Each row gives the calculated maximum atomic spin moment and volume per atom of one of 17 crystals of four elements (PBE+U, VASP).

```
crystal,structure,max. spin moment of an atom (μB),volume per atom (Å³)
LiNiSnO4,Imma,1.3,11.4
NaVAg2F6,P2_1/c,1.9,14.2
Sr3LiVO6,R-3c,0.0,13.6
MnCd3FeO5,Cm,4.6,12.7
BaLa2Fe2O7,I4/mmm,4.2,13.7
SrCa2Fe6O12,P-6,4.3,11.3
CrTlRhO4,C2/c,2.9,14.6
Ca2In2NiO6,I4/mmm,1.6,13.5
RbK2NiF6,I4/m,2.3,17.7
MnCuHgO4,Cmcm,3.6,13.7
Cs4CdNi3F12,R-3m,1.8,17.4
K3MnCo2F9,P6_3/mmc,4.7,15.2
Sr3Ta2NiO9,P-3m1,1.8,13.2
Rb2Zn4Ni2O7,P4_2/mnm,1.8,13.8
LiLuCr2O6,Pmn2_1,2.2,10.1
VCo4GeO8,P1,2.7,10.7
CrNi3Ag3O8,R-3m,2.8,12.6
```

K3MnCo2F9 has the largest maximum atomic spin moment in the table, 4.7 μB, and Sr3LiVO6 the smallest, 0.0 μB. Here volume per atom and maximum atomic spin moment vary without a clear connection. The 3 crystals that contain iron have a mean maximum atomic spin moment of 4.4 μB, the others one of 2.2 μB. With volume per atom 13.7 Å³ for BaLa2Fe2O7 and 13.8 Å³ for Rb2Zn4Ni2O7, the two are close, yet their maximum atomic spin moments differ clearly: 4.2 μB against 1.8 μB.